This brief covers 11 crystals that contain mercury. For each, it gives longitudinal speed of sound and Young's modulus. The values come from LDA calculations run in SIESTA 5.4.2.

```
crystal,structure,longitudinal speed of sound (km/s),Young's modulus (GPa)
MgHgS2,P6_3mc,4.04,42.6
HgCdSe2,P4/mmm,3.78,86.2
Cd2HgSeS2,P3m1,3.68,39.4
HgS,wurtzite,3.63,47.5
Mg2ZnHgTe3S,Pmm2,3.57,39.0
ZnCd2Hg2Se5,Imm2,3.47,38.7
MgCd2HgTe4,I-4,3.24,35.0
ZnHgTeSe,P3m1,3.20,37.7
Hg3SeS2,P3m1,3.20,30.9
Hg2SeS,P-4m2,3.15,32.3
Hg2TeS,P3m1,2.99,30.2
```

The Young's modulus spans from 30.2 GPa for Hg2TeS to 86.2 GPa for HgCdSe2. The trend is positive. A higher longitudinal speed of sound usually comes with a higher Young's modulus. MgHgS2 and HgCdSe2 form an exception. MgHgS2 has a higher longitudinal speed of sound (4.04 km/s against 3.78 km/s). Its Young's modulus is lower all the same (42.6 GPa against 86.2 GPa).

Not all of these crystals are known to be makeable. The calculations do not settle this. Some exist only on paper.